# The shear modulus, longitudinal speed of sound, elastic constant C44 and elastic constant C33 of crystals that contain silver, as calculated

For 16 crystals that contain silver, I calculated the shear modulus, longitudinal speed of sound, elastic constant C44 and elastic constant C33 with SevenNet-0 in SevenNet, and the results are in the table below. These results don't settle which of the crystals can be made. A few of them exist only on paper.

```json
[
  {"crystal": "CuAgHgSnTe4", "structure": "I-4", "shear modulus (GPa)": 9, "longitudinal speed of sound (km/s)": 2.9, "C44 (GPa)": 11.7, "C33 (GPa)": 45.4},
  {"crystal": "LiAgF2", "structure": "P4/mmm", "shear modulus (GPa)": 10, "longitudinal speed of sound (km/s)": 3.8, "C44 (GPa)": 14.4, "C33 (GPa)": 89.6},
  {"crystal": "Zr6Ga2Ag", "structure": "P-62m", "shear modulus (GPa)": 11, "longitudinal speed of sound (km/s)": 4.1, "C44 (GPa)": 20.0, "C33 (GPa)": 104.2},
  {"crystal": "ZnAgSbO4", "structure": "I-4", "shear modulus (GPa)": 13, "longitudinal speed of sound (km/s)": 3.5, "C44 (GPa)": 17.9, "C33 (GPa)": 41.8},
  {"crystal": "AlAg", "structure": "R-3m", "shear modulus (GPa)": 17, "longitudinal speed of sound (km/s)": 4.2, "C44 (GPa)": 22.1, "C33 (GPa)": 181.9},
  {"crystal": "ZnAgAsO4", "structure": "I-4", "shear modulus (GPa)": 17, "longitudinal speed of sound (km/s)": 3.8, "C44 (GPa)": 22.2, "C33 (GPa)": 45.0},
  {"crystal": "ZnNiAg", "structure": "P-62m", "shear modulus (GPa)": 18, "longitudinal speed of sound (km/s)": 3.9, "C44 (GPa)": 35.8, "C33 (GPa)": 155.7},
  {"crystal": "ZnAgPO4", "structure": "I-4", "shear modulus (GPa)": 18, "longitudinal speed of sound (km/s)": 4.1, "C44 (GPa)": 24.2, "C33 (GPa)": 50.9},
  {"crystal": "LiErAg2", "structure": "P4/mmm", "shear modulus (GPa)": 18, "longitudinal speed of sound (km/s)": 3.2, "C44 (GPa)": 31.1, "C33 (GPa)": 79.0},
  {"crystal": "Al2CuAg", "structure": "P-6m2", "shear modulus (GPa)": 20, "longitudinal speed of sound (km/s)": 4.6, "C44 (GPa)": 24.8, "C33 (GPa)": 174.6},
  {"crystal": "TaAg4", "structure": "I4/m", "shear modulus (GPa)": 20, "longitudinal speed of sound (km/s)": 3.5, "C44 (GPa)": 33.8, "C33 (GPa)": 112.7},
  {"crystal": "AlCuAg", "structure": "P3m1", "shear modulus (GPa)": 21, "longitudinal speed of sound (km/s)": 4.3, "C44 (GPa)": 23.8, "C33 (GPa)": 185.2},
  {"crystal": "TiAl2Ag", "structure": "P4/mmm", "shear modulus (GPa)": 25, "longitudinal speed of sound (km/s)": 4.8, "C44 (GPa)": 29.1, "C33 (GPa)": 119.7},
  {"crystal": "Al3NiAg", "structure": "P3m1", "shear modulus (GPa)": 26, "longitudinal speed of sound (km/s)": 5.3, "C44 (GPa)": 26.3, "C33 (GPa)": 145.1},
  {"crystal": "Al4AgRhRu2", "structure": "R-3m", "shear modulus (GPa)": 42, "longitudinal speed of sound (km/s)": 5.5, "C44 (GPa)": 42.0, "C33 (GPa)": 240.4},
  {"crystal": "Co2CuAg", "structure": "P-6m2", "shear modulus (GPa)": 48, "longitudinal speed of sound (km/s)": 4.8, "C44 (GPa)": 32.6, "C33 (GPa)": 232.1}
]
```

Crystals with a higher longitudinal speed of sound mostly have a higher elastic constant C33 as well, though not in every case. ZnAgPO4 doesn't follow this. Its longitudinal speed of sound is higher than that of TaAg4 (4.1 km/s against 3.5 km/s), yet its elastic constant C33, 50.9 GPa, is lower than the 112.7 GPa of TaAg4. Al4AgRhRu2 has the highest elastic constant C33 in the table, at 240.4 GPa, and ZnAgSbO4 the lowest, at 41.8 GPa.